For 11 crystals that contain hafnium, the table gives the density of states near the Fermi level and formation energy. These are calculated values, obtained with PBE in CP2K 2026.2. We include the mean atomic mass for reference. It comes from the chemical formula, not from the calculations.

```
crystal,structure,DOS within 0.2 eV of the Fermi level (states/eV per atom),mean atomic mass (u),formation energy (eV/atom)
HfTa,Cmmm,1.666,179.72,0.17
HfCo2PdSi4,Pm,0.457,64.39,-0.38
HfNbSi2,Pmmm,0.551,81.89,-0.40
Hf2Ni2Si3Ge,Pm,0.453,78.91,-0.42
ZrHfC2,R-3m,0.145,73.43,-1.01
HfNb4C2N3,R3m,0.395,61.62,-1.01
HfTiCrN3,Imm2,0.336,53.40,-1.38
HfTiNbN3,Imm2,0.347,60.21,-1.61
Hf3TiCN3,P4mm,0.324,79.67,-1.64
Hf5CN4,C2/m,0.261,96.05,-1.77
HfTiN2,P4/nmm,0.398,63.59,-1.78
```

The density of states near the Fermi level ranges from 0.145 states/eV per atom for ZrHfC2 up to 1.666 states/eV per atom for HfTa. As a rule of thumb, a higher formation energy goes with a higher density of states near the Fermi level in this table, with some exceptions. One exception: ZrHfC2 has a higher formation energy than HfTiN2 (-1.01 eV/atom against -1.78 eV/atom), while its density of states near the Fermi level is lower (0.145 states/eV per atom against 0.398 states/eV per atom).